The table below gives the ionisation energy and band gap of 11 single layers, which I calculated with PBEsol in VASP 6.6.1.

```
crystal     ionisation energy (eV)  band gap (eV)
AlHS2                         5.37            1.9
In2Se5                        5.41            1.2
NbS2Br2                       5.55            1.6
In3Te2S                       5.68            1.7
CoBr2                         5.93            0.0
BePS3                         6.01            2.0
Hf3SnSe2S6                    6.06            0.0
NiHgCl4                       6.74            1.2
MgCdICl3                      6.84            3.2
CdAsO3                        7.30            1.1
LiIO4                         8.51            2.5
```

The ionisation energy and the band gap do not follow each other in any clear way here. Among the 5 entries that contain sulfur, the ionisation energy averages 5.73 eV. The remaining crystals average 6.79 eV. Although the ionisation energy of CoBr2 (5.93 eV) is close to that of BePS3 (6.01 eV), their values of band gap, 0.0 eV and 2.0 eV, are well separated. At the top end of ionisation energy is LiIO4 with 8.51 eV. At the bottom end is AlHS2 with 5.37 eV.